In this section I turn to 13 crystals that contain magnesium. Their volume per atom and bulk modulus, as listed below, come from calculations with PBE that I carried out in VASP. The mean atomic mass in the table is not a result of the calculations. It follows directly from the chemical formula.

```json
[
  {"crystal": "BaMg2Sb2 (P-3m1)", "mean atomic mass (u)": 85.89, "volume per atom (Å³)": 33.05, "bulk modulus (GPa)": 36.29},
  {"crystal": "Mg2Cd2Te3Se (R3m)", "mean atomic mass (u)": 91.90, "volume per atom (Å³)": 33.58, "bulk modulus (GPa)": 36.69},
  {"crystal": "Mg2Hg2TeSe2S (Pm)", "mean atomic mass (u)": 95.92, "volume per atom (Å³)": 29.32, "bulk modulus (GPa)": 41.73},
  {"crystal": "MgZnSe2 (P3m1)", "mean atomic mass (u)": 61.91, "volume per atom (Å³)": 25.27, "bulk modulus (GPa)": 50.06},
  {"crystal": "MgZnSe2 (R3m)", "mean atomic mass (u)": 61.91, "volume per atom (Å³)": 25.24, "bulk modulus (GPa)": 50.18},
  {"crystal": "MgAl (WC type)", "mean atomic mass (u)": 25.64, "volume per atom (Å³)": 19.41, "bulk modulus (GPa)": 51.98},
  {"crystal": "CaMgHN (I4_1md)", "mean atomic mass (u)": 19.85, "volume per atom (Å³)": 13.60, "bulk modulus (GPa)": 67.86},
  {"crystal": "Mg2ZnCdO4 (Pm)", "mean atomic mass (u)": 36.30, "volume per atom (Å³)": 13.36, "bulk modulus (GPa)": 110.37},
  {"crystal": "MgO (zinc blende)", "mean atomic mass (u)": 20.15, "volume per atom (Å³)": 12.23, "bulk modulus (GPa)": 116.25},
  {"crystal": "MgPbO3 (R3c)", "mean atomic mass (u)": 55.90, "volume per atom (Å³)": 12.55, "bulk modulus (GPa)": 117.58},
  {"crystal": "MgTiB2O6 (R-3)", "mean atomic mass (u)": 18.98, "volume per atom (Å³)": 9.38, "bulk modulus (GPa)": 141.09},
  {"crystal": "Mg2ZnCdO4 (P4/mmm)", "mean atomic mass (u)": 36.30, "volume per atom (Å³)": 11.05, "bulk modulus (GPa)": 145.82},
  {"crystal": "MgZnGa4O8 (F-43m)", "mean atomic mass (u)": 35.47, "volume per atom (Å³)": 10.81, "bulk modulus (GPa)": 165.24}
]
```

The bulk modulus ranges from 36.29 GPa for BaMg2Sb2 to 165.24 GPa for MgZnGa4O8. A higher bulk modulus goes, in most cases, with a smaller volume per atom. A counterexample: Mg2Cd2Te3Se (bulk modulus 36.69 GPa, volume per atom 33.58 Å³) and BaMg2Sb2 (bulk modulus 36.29 GPa, volume per atom 33.05 Å³). The bulk modulus of Mg2Cd2Te3Se is higher, yet its volume per atom is larger. I have separated the 6 crystals that contain oxygen from the rest. Their mean bulk modulus is 132.72 GPa, against 47.83 GPa for the others.